Calculated volume per atom, minimum optical phonon frequency and maximum zone-centre phonon frequency without LO shift for crystals of space group P3m1

Below are volume per atom, minimum optical phonon frequency and maximum zone-centre phonon frequency without LO shift of 6 crystals of space group P3m1. All values were calculated with r2SCAN+D3(BJ) in VASP.

| crystal | volume per atom (Å³) | min. optical phonon at Γ (cm⁻¹) | max. phonon at Γ, no LO shift (cm⁻¹) |
|---|---|---|---|
| Be2AsI | 21.8 | 57 | 621.6 |
| Al4TeSeS2 | 24.7 | 22 | 472.6 |
| Al4TeSe2S | 25.5 | 22 | 465.8 |
| W2Mo2Se3S5 | 18.8 | 18 | 449.3 |
| ZrTiSe2S2 | 22.3 | 29 | 347.3 |
| ZrHfSe2S2 | 23.9 | 24 | 328.2 |

The volume per atom of Al4TeSe2S, 25.5 Å³, is the largest in the table. That of W2Mo2Se3S5, 18.8 Å³, is the smallest. No clear relation between minimum optical phonon frequency and volume per atom shows in this table.